Each of the 8 point defects in crystals that contain oxygen in this table has its substitution energy, distance to the site's neighbours and gap between filled and empty levels given, calculated with optPBE-vdW in VASP 6.6.1.

| crystal | crystal structure | defect | substitution energy (eV) | mean distance to neighbours (Å) | gap between filled and empty levels (eV) |
|---|---|---|---|---|---|
| SnO2 | P4_2/mnm | Y-doped, cell of 24 atoms | -2.967 | 2.230 | 0.000 |
| CaWO4 | I4_1/a | Nb-doped, cell of 24 atoms | 0.731 | 1.879 | 0.000 |
| AlAgO2 | Pna2_1 | P-doped, cell of 32 atoms | 4.961 | 2.339 | 0.152 |
| MgO | rock salt | Ge-doped, cell of 54 atoms | 5.327 | 2.255 | 2.846 |
| Li3PO4 | Pmn2_1 | Br-doped, cell of 32 atoms | 6.269 | 2.282 | 0.725 |
| WO3 | P4/ncc | Te-doped, cell of 32 atoms | 6.333 | 1.926 | 1.015 |
| GeO2 | Pbcn | Se-doped, cell of 24 atoms | 6.395 | 2.296 | 0.330 |
| ScVO4 | I4_1/a | Bi-doped, cell of 24 atoms | 6.428 | 2.039 | 1.548 |

Crystals with a larger gap between filled and empty levels mostly have a higher substitution energy too. Compare Ge-doped MgO and Se-doped GeO2. The gap between filled and empty levels of Ge-doped MgO is larger, 2.846 eV against 0.330 eV, but its substitution energy is lower: 5.327 eV against 6.395 eV. These are neutral defects. Atoms removed or added are exchanged with the pure elements.